**Crystals that contain calcium: minimum direct gaps**

We begin with a table of 18 crystals that contain calcium and their minimum direct gaps. The values come from calculations with G0W0@PBE, carried out in ABINIT 10.8.3. The crystal structures were relaxed beforehand with PBE, a different method from the one used for these values. The mean atomic mass in the table is not a result of the calculations. It follows directly from the formula.

```
crystal                     minimum direct gap (eV)  mean atomic mass (u)
Sr2CaO3 (P-3m1)                                 5.4                  43.9
CaMg2Sb2 (P-3m1)                                2.0                  66.4
CaMgAsI (Pmm2)                                  2.3                  66.6
CsCaCl3 (cubic perovskite)                      8.0                  55.9
CaF2 (Pmc2_1)                                  10.4                  26.0
SrCaF4 (P4/mmm)                                10.1                  33.9
CaTiO3 (Amm2)                                   4.8                  27.2
CaS (rock salt)                                 5.1                  36.1
CaMg2Bi2 (P-3m1)                                1.0                 101.3
CaHI (P6_3/mmc)                                 5.1                  56.0
KCaF3 (cubic perovskite)                        9.9                  27.2
CaCl2 (rutile)                                  8.2                  37.0
CaHBr (P6_3/mmc)                                5.6                  40.3
CaF2 (fluorite)                                10.7                  26.0
CaZrO3 (cubic perovskite)                       5.2                  35.9
CaMgF4 (Cmmm)                                  10.5                  23.4
CaCd2As2 (P-3m1)                                0.6                  82.9
CaTiO3 (cubic perovskite)                       3.8                  27.2
```

Among the crystals in the table, CaF2 (fluorite) has the largest minimum direct gap (10.7 eV), and CaCd2As2 has the smallest minimum direct gap (0.6 eV). If we compare the mean atomic mass with the minimum direct gap, we see a general tendency for a higher mean atomic mass to come with a smaller minimum direct gap. We should not read too much into this tendency. For CsCaCl3 the mean atomic mass is 55.9 u and for CaTiO3 (cubic perovskite) it is 27.2 u, so CsCaCl3 has the higher mean atomic mass. Its minimum direct gap, however, is larger, at 8.0 eV against 3.8 eV. Among the crystals, 5 contain fluorine. Their mean minimum direct gap is 10.3 eV, against 4.4 eV for the other crystals.